Density and minimum optical phonon frequency computed for a set of crystals that contain sulfur

This table gives computed density and minimum optical phonon frequency for 13 crystals that contain sulfur. The calculations used SevenNet-l3i5 as implemented in SevenNet 0.13.0.

```
crystal        structure  density (g/cm³)  min. optical phonon at Γ (cm⁻¹)
LiBS2               P3m1            2.259                            138.0
KBiS2               R-3m            4.647                             63.2
TiSn3Se4S4          C2/m            4.625                             39.5
Li3NbTe3S            R3m            3.357                             34.0
Zn3CdS4             Amm2            3.987                             31.7
Zn5Cd3S8            P3m1            4.267                             23.1
SnPbTeS              R3m            6.801                             18.0
GaAuSO              P3m1            7.787                            -38.1
Na2Nb2S3O3            R3            3.700                            -44.3
GePb5Se2S4          C2/m            7.179                            -94.7
MnCoS       half-Heusler            6.032                           -106.6
TaPb2AsS6           C2/m            6.092                           -123.9
Bi4S3O3             P2/m            7.805                           -190.6
```

In most cases, the crystals with a higher density have a lower minimum optical phonon frequency. KBiS2 and Na2Nb2S3O3 run against this trend. KBiS2 has the higher density (4.647 g/cm³ against 3.700 g/cm³). Yet its minimum optical phonon frequency is higher (63.2 cm⁻¹ against -44.3 cm⁻¹). GaAuSO and Bi4S3O3 nearly match in density (7.787 g/cm³ against 7.805 g/cm³). In minimum optical phonon frequency they differ clearly (-38.1 cm⁻¹ against -190.6 cm⁻¹).

In the table, imaginary phonon frequencies are listed as negative values. Their presence shows that the structure is unstable as given. Such calculations leave open whether each of these crystals can be made. Some are so far known only on paper.